## Crystals of space group P-43m: computed volume per atom and formation energy

We calculate the volume per atom and formation energy of 11 crystals of space group P-43m with r2SCAN, using VASP, and collect the results in the table below. The mean atomic mass does not come from the calculations. It follows from the formula.

\begin{tabular}{lrrr}
\hline
crystal & volume per atom (Å³) & mean atomic mass (u) & formation energy (eV/atom) \\
\hline
Na3LiBr4 & 31.899 & 49.44 & -1.811 \\
Ca4Cl5F3 & 21.084 & 32.88 & -3.081 \\
NaLi7Se4 & 18.966 & 32.29 & -1.408 \\
Ga4C & 15.859 & 58.18 & 0.529 \\
Na3LiI4 & 41.070 & 72.94 & -1.518 \\
Na3LiCl4 & 26.645 & 27.21 & -1.996 \\
Cu3BiS4 & 20.235 & 65.98 & -0.291 \\
GeSn3C4 & 14.997 & 59.60 & 0.646 \\
Zn3Sb2P4 & 23.627 & 62.62 & 0.188 \\
Cu4SnAs4 & 20.492 & 74.73 & 0.138 \\
Ta4Fe4BiSb3 & 17.529 & 126.79 & -0.078 \\
\hline
\end{tabular}

In most cases a larger volume per atom comes with a lower formation energy. A case that does not fit is the comparison of Zn3Sb2P4 (volume per atom 23.627 Å³, formation energy 0.188 eV/atom) with NaLi7Se4 (volume per atom 18.966 Å³, formation energy -1.408 eV/atom), where the larger volume per atom is accompanied by a higher formation energy. Na3LiI4 and Ca4Cl5F3 contradict the tendency too. The volume per atom is 41.070 Å³ for Na3LiI4 and 21.084 Å³ for Ca4Cl5F3, so Na3LiI4 has the larger volume per atom, yet the formation energy of Na3LiI4, at -1.518 eV/atom, is higher than the value of -3.081 eV/atom for Ca4Cl5F3.